## Density, minimum optical phonon frequency and band gap of crystals that contain lead

Below are the density, minimum optical phonon frequency and band gap of 16 crystals that contain lead. None of these values is measured: each was calculated with r2SCAN, using the unnamed code.

```json
[
  {"crystal": "PtPb2 (fluorite)", "density (g/cm³)": 13.13, "min. optical phonon at Γ (cm⁻¹)": 91.7, "band gap (eV)": 0.0},
  {"crystal": "NiPbC (half-Heusler)", "density (g/cm³)": 9.94, "min. optical phonon at Γ (cm⁻¹)": -183.2, "band gap (eV)": 0.0},
  {"crystal": "MgCdPb2Sb4 (I-4)", "density (g/cm³)": 5.90, "min. optical phonon at Γ (cm⁻¹)": 31.8, "band gap (eV)": 0.0},
  {"crystal": "GePb4C3 (P-4m2)", "density (g/cm³)": 8.93, "min. optical phonon at Γ (cm⁻¹)": 33.0, "band gap (eV)": 0.0},
  {"crystal": "CaLiPb (P-6m2)", "density (g/cm³)": 5.45, "min. optical phonon at Γ (cm⁻¹)": 50.2, "band gap (eV)": 0.0},
  {"crystal": "Sn5PbSe6 (C2/m)", "density (g/cm³)": 6.40, "min. optical phonon at Γ (cm⁻¹)": -49.9, "band gap (eV)": 0.0},
  {"crystal": "SnPb3S4 (C2/m)", "density (g/cm³)": 6.90, "min. optical phonon at Γ (cm⁻¹)": -48.4, "band gap (eV)": 0.3},
  {"crystal": "HgPbTeSe (P3m1)", "density (g/cm³)": 6.71, "min. optical phonon at Γ (cm⁻¹)": 11.7, "band gap (eV)": 0.4},
  {"crystal": "SnPb6S7 (R-3m)", "density (g/cm³)": 7.14, "min. optical phonon at Γ (cm⁻¹)": -34.0, "band gap (eV)": 0.5},
  {"crystal": "Mg2PbTe2Se (Cm)", "density (g/cm³)": 4.76, "min. optical phonon at Γ (cm⁻¹)": 13.9, "band gap (eV)": 1.5},
  {"crystal": "Ba2PbO4 (I4/mmm)", "density (g/cm³)": 7.29, "min. optical phonon at Γ (cm⁻¹)": 72.1, "band gap (eV)": 1.8},
  {"crystal": "PbTiO3 (P4mm)", "density (g/cm³)": 7.60, "min. optical phonon at Γ (cm⁻¹)": 98.8, "band gap (eV)": 2.1},
  {"crystal": "ZrTi2Pb3O9 (Pmm2)", "density (g/cm³)": 7.75, "min. optical phonon at Γ (cm⁻¹)": 43.0, "band gap (eV)": 2.5},
  {"crystal": "ScPb2BiO6 (Fm-3m)", "density (g/cm³)": 8.97, "min. optical phonon at Γ (cm⁻¹)": -176.9, "band gap (eV)": 2.6},
  {"crystal": "Ba2ZrPbO6 (Fm-3m)", "density (g/cm³)": 7.28, "min. optical phonon at Γ (cm⁻¹)": -78.8, "band gap (eV)": 2.8},
  {"crystal": "PbF2 (fluorite)", "density (g/cm³)": 7.85, "min. optical phonon at Γ (cm⁻¹)": 104.7, "band gap (eV)": 4.9}
]
```

In this table there is no clear relation between the band gap and the density. The 5 crystals that contain oxygen have a mean band gap of 2.4 eV, compared with 0.7 eV for the others. When reading the phonon frequencies, treat any negative value as an imaginary frequency. Such a frequency indicates that this form of the structure is not stable.